Effective electron mass, minimum direct gap, effective hole mass and mean nearest-neighbour distance in a set of crystals of two elements

The table gives the effective electron mass, minimum direct gap, effective hole mass and mean nearest-neighbour distance of 12 crystals of two elements, all of which I computed at the PBE+D3(BJ) level using ABINIT.

```
crystal  structure  electron mass (mₑ)  minimum direct gap (eV)  hole mass (mₑ)  mean nearest-neighbour distance (Å)
BeO       wurtzite                0.60                    7.719           1.041                               1.6418
MgO      rock salt                0.35                    4.811           0.870                               2.1033
KBr      rock salt                0.38                    4.479           1.319                               3.2821
CaS      rock salt                0.41                    3.104           0.489                               2.8156
SiC7         P-43m                0.42                    2.928           0.414                               1.6265
SrSe     rock salt                0.38                    2.750           0.420                               3.1032
BP        wurtzite                0.35                    2.749           0.367                               1.9458
MgSe     rock salt                0.29                    2.692           0.357                               2.7130
GeC7         P-43m                0.44                    2.544           0.352                               1.6469
SiC       P6_3/mmc                0.42                    1.583           0.657                               1.7816
SnC7         P-43m                0.50                    1.482           0.370                               1.7099
GeC       P6_3/mmc                0.49                    1.317           0.543                               1.8641
```

In terms of mean nearest-neighbour distance, KBr (3.2821 Å) and SiC7 (1.6265 Å) mark the two ends of the set. Crystals with a larger effective electron mass tend to have a smaller mean nearest-neighbour distance. An exception is found for KBr and MgSe: the effective electron mass of KBr is larger (0.38 mₑ against 0.29 mₑ), yet its mean nearest-neighbour distance is larger (3.2821 Å against 2.7130 Å). CaS is a further exception: its effective electron mass is larger than that of BP (0.41 mₑ against 0.35 mₑ), yet its mean nearest-neighbour distance is larger than that of BP (2.8156 Å against 1.9458 Å). Down the group, the mean nearest-neighbour distance grows at each step: SiC7 1.6265 Å, GeC7 1.6469 Å, SnC7 1.7099 Å.